Molybdenum-doped crystals that contain oxygen: gap between filled and empty levels and change in volume per atom

This table holds calculated gap between filled and empty levels and change in volume per atom for 9 molybdenum-doped crystals that contain oxygen. The method was r2SCAN, run in VASP 6.6.1.

| crystal | crystal structure | defect | gap between filled and empty levels (eV) | change in volume (%) |
|---|---|---|---|---|
| Mn3WO6 | R-3 | Mo-doped, cell of 40 atoms | 0.73 | −0.54 |
| YNbO4 | P2/c | Mo-doped, cell of 24 atoms | 0.62 | −0.20 |
| LuYTa2O8 | C2 | Mo-doped, cell of 24 atoms | 0.72 | −0.16 |
| SrWO4 | I4_1/a | Mo-doped, cell of 24 atoms | 4.36 | −0.16 |
| BaWO4 | I4_1/a | Mo-doped, cell of 24 atoms | 4.62 | −0.13 |
| WO3 | P-42_1m | Mo-doped, cell of 32 atoms | 1.50 | 0.12 |
| K2NbBiO6 | Fm-3m | Mo-doped, cell of 40 atoms | 0.00 | 1.16 |
| Sr3V2O8 | R-3m | Mo-doped, cell of 26 atoms | 0.00 | 2.06 |
| Al2GaInO6 | R3 | Mo-doped, cell of 40 atoms | 0.99 | 2.94 |

There is no clear link between gap between filled and empty levels and change in volume per atom in this table. Take the averages. The 4 crystals that contain tungsten come to 2.80 eV in gap between filled and empty levels, and the rest to 0.47 eV.